We calculate the change in volume per atom and distance to the site's neighbours of 12 point defects in crystals that contain niobium with GFN1-xTB in tblite, and the following table reports the results.

| crystal | crystal structure | defect | change in volume (%) | mean distance to neighbours (Å) |
|---|---|---|---|---|
| Nb | bcc | Zn-doped, cell of 32 atoms | −1.226 | 2.9358 |
| NbW3S8 | Pmm2 | Te-doped, cell of 24 atoms | 1.183 | 2.7408 |
| TiNbS4 | Cmmm | Cl-doped, cell of 24 atoms | 1.155 | 2.7007 |
| NbMo3Se4S4 | P3m1 | As-doped, cell of 36 atoms | −1.690 | 2.6099 |
| Nb3S4 | P6_3/m | Ti-doped, cell of 28 atoms | −0.520 | 2.5939 |
| NbMoS4 | P-6m2 | Cl-doped, cell of 24 atoms | 1.188 | 2.5752 |
| NbMo3S8 | P-6m2 | 12.5% P | −2.669 | 2.5468 |
| NbWMo2Se8 | P3m1 | 16.7% Al | 1.341 | 2.5394 |
| NbWMo2S8 | Pmm2 | Se-doped, cell of 24 atoms | 0.478 | 2.5375 |
| NbW2MoS8 | P-6m2 | P-doped, cell of 36 atoms | −1.534 | 2.5259 |
| NbMo3Se8 | Pmm2 | S-doped, cell of 24 atoms | −0.711 | 2.4624 |
| NbSi3C4 | P3m1 | Ta-doped, cell of 32 atoms | −0.053 | 2.1424 |

The distance to the site's neighbours does not follow the change in volume per atom in any evident way here. For the change in volume per atom, NbWMo2Se8 with 16.7% Al marks the upper end of the table at 1.341 %, and NbMo3S8 with 12.5% P marks the lower end at −2.669 %.